The table below holds the outward shift of the neighbours, defect formation energy and maximum shift of a host atom of 6 point defects in crystals that contain indium. All values were calculated with PBEsol in the unnamed code.

```
crystal     crystal structure                                                                               defect  mean outward shift of neighbours (Å)  defect formation energy (eV)  max. shift of a host atom (Å)
Sc6InN7                  C2/m                                            N vacancy (site 2 of 4), cell of 27 atoms                                   0.0                           2.3                          0.108
Ga2InAs3                   Cm       Ga-on-In antisite, +0.8% biaxial strain in the (10-10) plane, cell of 24 atoms                                  -0.1                          -0.3                          0.143
In4As2PN                  R3m                                           As vacancy (site 1 of 2), cell of 31 atoms                                  -0.2                           1.6                          0.322
AlGa2InSb4               Pmm2  Ga vacancy (site 2 of 2), −1.6% biaxial strain in the (001) plane, cell of 31 atoms                                  -0.4                           1.8                          0.478
GaIn2Sb3                 P3m1                                           In vacancy (site 1 of 2), cell of 23 atoms                                  -0.5                           2.1                          0.528
Ga3In4As7                 R3m                                           In vacancy (site 3 of 4), cell of 41 atoms                                  -0.4                           2.8                          0.451
```

A larger maximum shift of a host atom mostly goes with a smaller outward shift of the neighbours. No crystal in the table exceeds the maximum shift of a host atom of the In vacancy in GaIn2Sb3 (0.528 Å), and none falls below that of the N vacancy in Sc6InN7 (0.108 Å).

The defects are neutral, and their energies refer to atoms exchanged with the pure elements.